### Poisson's ratio, maximum zone-centre phonon frequency without LO shift and linear thermal expansion coefficient at 300 K for a set of crystals that contain silicon

The table below lists the Poisson's ratio, maximum zone-centre phonon frequency without LO shift and linear thermal expansion coefficient at 300 K of 10 crystals that contain silicon, calculated with r2SCAN in VASP.

| crystal | structure | Poisson's ratio | max. phonon at Γ, no LO shift (cm⁻¹) | linear thermal expansion at 300 K (×10⁻⁶/K) |
|---|---|---|---|---|
| HfRuSi | Pnma | 0.29 | 410.41 | 6.1 |
| Co3PdSi4 | R3 | 0.32 | 412.91 | 10.1 |
| MoSi2 | P6_222 | 0.20 | 417.70 | 6.9 |
| HfWSi | Pnma | 0.27 | 417.97 | 5.8 |
| Si3Sn | Fmm2 | 0.26 | 483.97 | 3.2 |
| Si3Ge | Fmm2 | 0.25 | 508.97 | 3.1 |
| SiS2 | I-42d | 0.21 | 546.07 | 9.0 |
| Si7C | Amm2 | 0.21 | 629.63 | 2.9 |
| SiC | zinc blende | 0.15 | 793.11 | 2.3 |
| SiO2 | I-42d | 0.02 | 1137.85 | 9.9 |

Poisson's ratio ranges from 0.02 for SiO2 up to 0.32 for Co3PdSi4. Maximum zone-centre phonon frequency without LO shift and Poisson's ratio tend to move in opposite directions here, with some exceptions. Against the tendency, Si3Ge shows a higher maximum zone-centre phonon frequency without LO shift than MoSi2 (508.97 cm⁻¹ vs. 417.70 cm⁻¹), while its Poisson's ratio is higher (0.25 vs. 0.20).